Crystals of four elements: net spin moments per atom

Listed are 15 crystals of four elements with their net spin moments per atom, as calculated with PBE in GPAW. Unlike the other quantities, the mean atomic mass is taken from the formula rather than calculated.

| crystal | structure | net moment per atom (μB) | mean atomic mass (u) |
|---|---|---|---|
| MnZnAlCu | P4mm | 0.600 | 52.7 |
| Co10B4TeC | I422 | 0.229 | 48.3 |
| ZrHfV2O8 | C222 | 0.167 | 41.6 |
| La2MnFeO6 | Fm-3m | 0.700 | 48.5 |
| CrFeCoO4 | Imma | 1.000 | 33.0 |
| K6CrIrF12 | R-3m | 0.150 | 35.3 |
| Mn2CoAuP2 | Pmn2_1 | 1.222 | 71.3 |
| CsYV2O6 | P4/mmm | 0.196 | 42.0 |
| LaCrSbO | P4/nmm | 0.668 | 82.2 |
| Ca2VSbO6 | I4/m | 0.200 | 34.9 |
| TiAl2GaSb4 | P-4m2 | 0.125 | 82.3 |
| TiVCrN3 | P3m1 | 0.404 | 32.1 |
| LaFe2SbO6 | R3 | 0.600 | 46.8 |
| Y2AlFeO6 | Fm-3m | 0.100 | 35.7 |
| Ba2ZrMoO6 | Fm-3m | 0.185 | 55.8 |

Across the table, mean atomic mass does not follow net spin moment per atom in any evident way. For the 3 crystals that contain manganese, the mean net spin moment per atom is 0.841 μB, against 0.335 μB for the others.